### Crystals that contain zinc compared by volume per atom and density of states near the Fermi level

This table covers 8 crystals that contain zinc. It shows volume per atom and density of states near the Fermi level. Each value is a PBEsol result from VASP 6.6.1.

```
crystal             volume per atom (Å³)  DOS within 0.2 eV of the Fermi level (states/eV per atom)
Zn2Co6SeC (P4/mmm)                 12.62                                                        1.1
LaZn3 (Cu3Au type)                 20.97                                                        0.9
ZnNiTe2 (R3m)                      24.84                                                        0.8
Mn3Zn4Mo (P4/mmm)                  13.33                                                        0.6
ZnAl6Pd (Pmmm)                     15.41                                                        0.3
Zn3Sb (Cu3Au type)                 17.92                                                        0.3
ZnPbB4 (Pmmm)                      11.36                                                        0.3
ZnCdAsCl (P-6m2)                   24.25                                                        0.2
```

No clear link between volume per atom and density of states near the Fermi level appears here.